Surface energy and band gap of films that contain potassium

The table below lists surface energy and band gap for 15 films that contain potassium, calculated with r2SCAN in GPAW.

| crystal | crystal structure | film | surface energy (J/m²) | band gap (eV) |
|---|---|---|---|---|
| K2PtBr6(111) | Fm-3m | 5.8 Å | 0.080 | 1.815 |
| KAsF6(11-20) | R-3 | 11.1 Å | 0.102 | 6.402 |
| KH2N(100) | P4_2/ncm | 7.4 Å | 0.157 | 2.531 |
| KAgBr2(10-10) | P-3m1 | 3.7 Å | 0.177 | 2.872 |
| KBrO3(11-20) | R3m | 11.9 Å | 0.197 | 4.446 |
| K2HBrO(100) | P2_1/m | 12.6 Å | 0.222 | 4.024 |
| KCl(110) | CsCl type | 7.9 Å | 0.237 | 5.005 |
| KInS2(11-20) | R-3m | 7.9 Å | 0.263 | 2.945 |
| RbKS3(100) | Cmc2_1 | 14.7 Å | 0.296 | 1.652 |
| KHg2(110) | Imma | 6.5 Å | 0.318 | 0.000 |
| KCdSb(100) | P4/nmm | 9.6 Å | 0.364 | 0.793 |
| KHgAs(11-20) | P6_3/mmc | 4.5 Å | 0.378 | 1.398 |
| K2Au3(100) | Immm | 9.7 Å | 0.414 | 0.000 |
| K2PtC2(11-20) | P-3m1 | 7.6 Å | 0.438 | 0.468 |
| KCrS2(11-20) | R-3m | 5.4 Å | 0.786 | 0.307 |

Crystals with a larger band gap mostly have a lower surface energy. KCl(110) and K2PtBr6(111) do not fit this pattern. Band gap is larger for KCl(110) (5.005 eV against 1.815 eV), while its surface energy is higher (0.237 J/m² against 0.080 J/m²). The same deviation appears for K2HBrO(100) and KH2N(100). With 4.024 eV against 2.531 eV, the band gap of K2HBrO(100) is larger. Its surface energy, 0.222 J/m², is nevertheless higher than that of KH2N(100), 0.157 J/m². The highest surface energy in the table belongs to KCrS2(11-20) at 0.786 J/m², the lowest to K2PtBr6(111) at 0.080 J/m². The 3 crystals that contain sulfur have a mean surface energy of 0.448 J/m². The others average 0.257 J/m².